**Density and volume per atom across crystals of the CsCl type**

The table lists the density and volume per atom of 13 crystals of the CsCl type, calculated with PBE in the unnamed plane-wave code. Mean atomic masses come from the chemical formulas, not from the calculations.

```json
[
  {"crystal": "ZnRe", "mean atomic mass (u)": 125.80, "density (g/cm³)": 14.8, "volume per atom (Å³)": 14.1},
  {"crystal": "SrRe", "mean atomic mass (u)": 136.92, "density (g/cm³)": 9.4, "volume per atom (Å³)": 24.1},
  {"crystal": "GdSn", "mean atomic mass (u)": 137.98, "density (g/cm³)": 8.2, "volume per atom (Å³)": 28.0},
  {"crystal": "BaBi", "mean atomic mass (u)": 173.16, "density (g/cm³)": 7.1, "volume per atom (Å³)": 40.5},
  {"crystal": "GeSn", "mean atomic mass (u)": 95.67, "density (g/cm³)": 6.8, "volume per atom (Å³)": 23.5},
  {"crystal": "GaGe", "mean atomic mass (u)": 71.18, "density (g/cm³)": 6.2, "volume per atom (Å³)": 19.2},
  {"crystal": "ZnC", "mean atomic mass (u)": 38.70, "density (g/cm³)": 6.1, "volume per atom (Å³)": 10.5},
  {"crystal": "BeSn", "mean atomic mass (u)": 63.86, "density (g/cm³)": 5.8, "volume per atom (Å³)": 18.2},
  {"crystal": "GaB", "mean atomic mass (u)": 40.27, "density (g/cm³)": 5.5, "volume per atom (Å³)": 12.2},
  {"crystal": "BaS", "mean atomic mass (u)": 84.70, "density (g/cm³)": 5.0, "volume per atom (Å³)": 28.3},
  {"crystal": "ScAl", "mean atomic mass (u)": 35.97, "density (g/cm³)": 3.1, "volume per atom (Å³)": 19.3},
  {"crystal": "NaF", "mean atomic mass (u)": 20.99, "density (g/cm³)": 3.0, "volume per atom (Å³)": 11.8},
  {"crystal": "MgS", "mean atomic mass (u)": 28.18, "density (g/cm³)": 2.7, "volume per atom (Å³)": 17.5}
]
```

Of all entries, BaBi has the largest volume per atom, at 40.5 Å³, and ZnC the smallest, at 10.5 Å³. On the whole, entries whose volume per atom is larger also show a higher mean atomic mass.

Despite a volume per atom of 19.3 Å³, larger than the 14.1 Å³ of ZnRe, ScAl has a mean atomic mass of 35.97 u, which is lower than the 125.80 u of ZnRe. Here too the tendency fails, for BaS and SrRe. BaS has the larger volume per atom (28.3 Å³ against 24.1 Å³), and still its mean atomic mass is lower (84.70 u against 136.92 u for SrRe).